# Elastic constant C11 and static permittivity for a set of crystals that contain hafnium

The elastic constant C11 and static permittivity were calculated for 13 crystals that contain hafnium. The method is PBEsol. The program is VASP.

```
crystal             C11 (GPa)  static relative permittivity
HfZnN2 (R-3m)           456.3                         68.43
ZrHfO4 (R-3m)           411.1                         36.81
Hf2AgN3 (R-3m)          316.3                         33.26
ZrHfTiGeO8 (I-4)        400.5                         23.98
HfSi5N8 (R-3m)          558.9                         20.92
HfZnO3 (R-3)            304.8                         19.83
ZrHfSiGeO8 (I-4)        429.1                         16.56
Hf3N4 (I-43d)           145.3                         14.41
ZrHfSiGeO8 (I-4m2)      391.6                         13.51
ZrHfGe2O8 (P-4m2)       318.9                         12.66
HfCdAs2O8 (I-4m2)       258.1                         11.72
HfZnGa2N4 (I-42m)       217.9                         11.37
Mg4HfSiO8 (F-43m)       240.7                          9.37
```

The static permittivity is highest for HfZnN2 (68.43) and lowest for Mg4HfSiO8 (9.37). The static permittivity and the elastic constant C11 tend to rise together. A higher static permittivity mostly goes with a higher elastic constant C11. Hf2AgN3 is an exception. Its static permittivity is higher than that of ZrHfSiGeO8 (I-4) (33.26 against 16.56). But its elastic constant C11 is lower: 316.3 GPa against 429.1 GPa.